The table lists the lattice parameter a, net spin moment per atom and degree of spin polarisation near the Fermi level of 12 crystals of the CsCl type, calculated with r2SCAN in the unnamed code.

<table>
<tr><th>crystal</th><th>a (Å)</th><th>net moment per atom (μB)</th><th>degree of spin polarisation (%)</th></tr>
<tr><td>DyAl</td><td>3.603</td><td>2.42</td><td>92.00</td></tr>
<tr><td>FePt</td><td>3.051</td><td>1.81</td><td>73.65</td></tr>
<tr><td>ZrCo</td><td>3.209</td><td>0.50</td><td>57.36</td></tr>
<tr><td>CoW</td><td>2.999</td><td>1.18</td><td>15.56</td></tr>
<tr><td>MnAg</td><td>3.219</td><td>2.16</td><td>35.38</td></tr>
<tr><td>GdAg</td><td>3.650</td><td>3.81</td><td>26.68</td></tr>
<tr><td>MnHg</td><td>3.330</td><td>2.10</td><td>35.82</td></tr>
<tr><td>TiCo</td><td>2.987</td><td>0.43</td><td>65.99</td></tr>
<tr><td>TiCu</td><td>3.063</td><td>0.50</td><td>16.27</td></tr>
<tr><td>CoGe</td><td>2.897</td><td>0.46</td><td>32.44</td></tr>
<tr><td>GdCd</td><td>3.759</td><td>3.91</td><td>0.78</td></tr>
<tr><td>VCo</td><td>2.889</td><td>0.98</td><td>68.29</td></tr>
</table>

The net spin moment per atom mostly increases along with the lattice parameter a, with some exceptions. Compare ZrCo and CoW: the lattice parameter a is 3.209 Å for ZrCo and 2.999 Å for CoW, so ZrCo has the larger lattice parameter a. Its net spin moment per atom is nevertheless smaller, at 0.50 μB against 1.18 μB. A mean lattice parameter a of 2.996 Å is found for the 5 crystals that contain cobalt. The other crystals average 3.382 Å.